### Computed distance to the site's neighbours and change in volume per atom of point defects in crystals that contain yttrium

Below are the distance to the site's neighbours and change in volume per atom of 9 point defects in crystals that contain yttrium. All values were calculated at the PBEsol level with the unnamed code.

```
crystal    crystal structure                      defect  mean distance to neighbours (Å)  change in volume (%)
YGaO3                 P6_3cm  Ge-doped, cell of 30 atoms                           1.9382                   0.9
YScN2                   C2/m  Hf-doped, cell of 32 atoms                           2.2478                  -1.8
YAl3In2N6               P3m1   O-doped, cell of 48 atoms                           2.2667                  -0.3
YAlAsP                  Pmm2                      25% Si                           2.3585                  -1.7
Y3Sc4N7                 C2/m                    12.5% Ca                           2.4174                   1.9
YN                  P6_3/mmc  Si-doped, cell of 48 atoms                           2.6159                   2.4
SrYCoO4                 I4mm  Ba-doped, cell of 35 atoms                           2.6732                   1.3
YP5                   P2_1/m  Sr-doped, cell of 36 atoms                           3.0774                   0.6
YZrHf2                  Pmm2                       25% W                           3.1444                  -3.8
```

At the upper end of the distance to the site's neighbours values is YZrHf2 with 25% W with 3.1444 Å. At the lower end is Ge-doped YGaO3 with 1.9382 Å. I see no clear relation between the distance to the site's neighbours and the change in volume per atom in this table.